# Calculated bulk modulus, Debye temperature and Young's modulus of crystals that contain vanadium

Here I collect 18 crystals that contain vanadium together with their bulk modulus, Debye temperature and Young's modulus. All values come from my own PET-OMat-S calculations in UPET 0.3.1.

```
crystal               bulk modulus (GPa)  elastic Debye temperature (K)  Young's modulus (GPa)
LaVMo2 (P2/m)                       86.9                            239                   80.0
VCu3SeS3 (R3m)                      42.1                            293                   62.4
LiLaVAs2 (Pmmm)                     69.1                            336                  108.9
VFeNi3Pt3 (P-4m2)                  204.5                            356                  228.7
TiVW2N2 (C222_1)                   212.3                            379                  205.9
TiVSiGe (Cm)                       136.9                            441                  155.0
VNiSi (half-Heusler)               158.0                            501                  188.5
NbVIr2O8 (Cmm2)                    221.6                            505                  245.1
HfVN2 (P-6)                        246.6                            535                  321.1
VW3Si7Ge (Cm)                      196.4                            565                  357.3
Hf2TiV2N5 (Immm)                   238.6                            579                  340.0
TiNb2VO8 (C2/m)                    187.5                            593                  209.9
HfTiVN3 (I4mm)                     248.5                            605                  344.7
HfVCN (P4/mmm)                     253.4                            631                  429.8
Nb2VCN2 (I4/mmm)                   261.9                            641                  334.6
HfV2C3 (Immm)                      264.6                            646                  387.0
Zr2VC3 (Immm)                      225.1                            713                  375.4
Ti2VN3 (I4/mmm)                    260.0                            819                  381.8
```

I find the highest Young's modulus for HfVCN, at 429.8 GPa, and the lowest for VCu3SeS3, at 62.4 GPa. As a rough rule, the higher the Young's modulus, the higher the Debye temperature, with some exceptions. Not every pair fits. For VFeNi3Pt3 and VNiSi the Young's modulus is 228.7 GPa and 188.5 GPa, the Debye temperature 356 K and 501 K, so VFeNi3Pt3 has the lower Debye temperature in spite of its higher Young's modulus.

Calculations of this kind leave open whether each of these crystals can be made. A few exist only on paper.